### On the elastic constant C44, elastic constant C11 and longitudinal speed of sound of crystals that contain gallium

Calculations with r2SCAN in VASP provide the elastic constant C44, elastic constant C11 and longitudinal speed of sound of the 9 crystals that contain gallium gathered in the table below.

| crystal | structure | C44 (GPa) | C11 (GPa) | longitudinal speed of sound (km/s) |
|---|---|---|---|---|
| Ga2CdSnAs4 | I-42m | 44.4 | 93 | 4.458 |
| GaIn3N4 | Pm-3m | 142.7 | 299 | 6.503 |
| AlGaO3 | cubic perovskite | 71.5 | 301 | 7.626 |
| Al4GaIr5 | P4/mmm | 125.6 | 353 | 5.303 |
| Ga2PN | P-4m2 | 90.5 | 254 | 6.719 |
| AlGaInSb3 | P3m1 | 25.4 | 93 | 4.144 |
| GaInBi2 | P-4m2 | 24.3 | 67 | 3.009 |
| GaBN2 | P-4m2 | 212.6 | 535 | 9.780 |
| SrGa2P2 | P6_3/mmc | 51.7 | 142 | 5.710 |

The elastic constant C11 broadly follows the longitudinal speed of sound, so that crystals whose longitudinal speed of sound is higher tend to have an elastic constant C11 that is higher too. The tendency does not hold everywhere. Compared with Al4GaIr5, Ga2PN has the higher longitudinal speed of sound (6.719 km/s against 5.303 km/s) but an elastic constant C11 that is lower, 254 GPa against 353 GPa. The 3 crystals that contain nitrogen have a mean longitudinal speed of sound of 7.667 km/s, whereas the others average 5.042 km/s.